The table below lists the density and volume per atom of 15 crystals of four elements, calculated with r2SCAN in VASP 6.6.1. Unlike the other columns, the mean atomic mass requires no calculation, as it is fixed by the formula.

```
crystal       structure  density (g/cm³)  mean atomic mass (u)  volume per atom (Å³)
Al2In2AsN3           Pm             5.40                  50.1                15.399
Al3NiPtRu          C2/m             9.20                  72.6                13.113
Zr2HfTiO8           I-4             6.76                  44.7                10.992
SrTi2SnO6          P4mm             5.34                  39.8                12.383
In5Sb2AsP2           Cm             5.32                  95.4                29.804
TlCuSeS             P-4             6.57                  94.7                23.937
Sr4Al3GaGe4       P-6m2             4.33                  66.0                25.310
Ba2CuHgO4        P4/mmm             6.86                  75.3                18.242
Ga2In4Sb3As3         C2             5.57                  99.1                29.546
Li2TiWO6         P4/mmm             5.00                  34.2                11.338
TiTaNb2O8            Pm             6.52                  45.2                11.524
MgCdGe2P4           I-4             3.79                  50.7                22.209
Al2InSb2As         P3m1             4.65                  81.2                29.002
Ti2NbSiC2         P-6m2             5.41                  40.1                12.323
Zn2CdHg3Se6        P3m1             6.71                 109.9                27.180
```

In terms of volume per atom, the extremes are In5Sb2AsP2 (29.804 Å³) and Zr2HfTiO8 (10.992 Å³). Crystals with a larger volume per atom generally have a higher mean atomic mass as well, although the trend is not without exceptions. The tendency does not hold for SrTi2SnO6 and Zr2HfTiO8. The volume per atom is 12.383 Å³ for SrTi2SnO6 and 10.992 Å³ for Zr2HfTiO8, while the mean atomic mass is 39.8 u and 44.7 u respectively, so the mean atomic mass of SrTi2SnO6 is lower. The 3 crystals that contain antimony have a mean volume per atom of 29.451 Å³, compared with 16.996 Å³ for the rest. Calculations of this kind do not show whether all of these crystals can be made, and some of them exist only on paper.